Maximum atomic spin moment, density of states near the Fermi level and degree of spin polarisation near the Fermi level of crystals that contain nickel

The table lists the maximum atomic spin moment, density of states near the Fermi level and degree of spin polarisation near the Fermi level of 11 crystals that contain nickel, calculated with PW91 in SIESTA. Before these calculations, the crystal structures were relaxed with PBE. The mean atomic mass is not a calculated result but follows from the formula.

| crystal | max. spin moment of an atom (μB) | DOS within 0.2 eV of the Fermi level (states/eV per atom) | mean atomic mass (u) | degree of spin polarisation (%) |
|---|---|---|---|---|
| Ni3Au (Fm-3m) | 0.59 | 1.4 | 93.3 | 71.0 |
| La2NiS4 (I4/mmm) | 0.65 | 0.7 | 66.4 | 50.2 |
| Ni3Pt (Cu3Au type) | 0.70 | 1.6 | 92.8 | 74.2 |
| NiPt (R-3m) | 0.80 | 1.5 | 126.9 | 63.2 |
| Co4NiRh (Cm) | 1.74 | 1.0 | 66.2 | 55.8 |
| CoNi2Pd (P4/mmm) | 1.84 | 1.2 | 70.7 | 69.3 |
| Fe2Ni3Pd2Ru (Pmm2) | 3.09 | 0.9 | 75.2 | 16.1 |
| MnCoNi2 (Pmmm) | 3.30 | 0.8 | 57.8 | 34.8 |
| MnAlNiSn (F-43m) | 3.61 | 0.6 | 64.8 | 46.8 |
| Mn2NiAg (P4/mmm) | 3.89 | 0.6 | 69.1 | 50.1 |
| MnInNiSn (F-43m) | 3.95 | 0.4 | 86.8 | 30.6 |

Crystals with a higher density of states near the Fermi level tend to have a higher degree of spin polarisation near the Fermi level as well. Fe2Ni3Pd2Ru runs against this trend: its density of states near the Fermi level is higher than that of Mn2NiAg (0.9 states/eV per atom against 0.6 states/eV per atom), yet its degree of spin polarisation near the Fermi level, at 16.1 %, is lower than the 50.1 % of Mn2NiAg.

Of all entries, Ni3Pt has the highest degree of spin polarisation near the Fermi level, at 74.2 %, and Fe2Ni3Pd2Ru the lowest, at 16.1 %. Averaged over the 4 entries that contain manganese, the degree of spin polarisation near the Fermi level is 40.6 %. For the rest it is 57.1 %.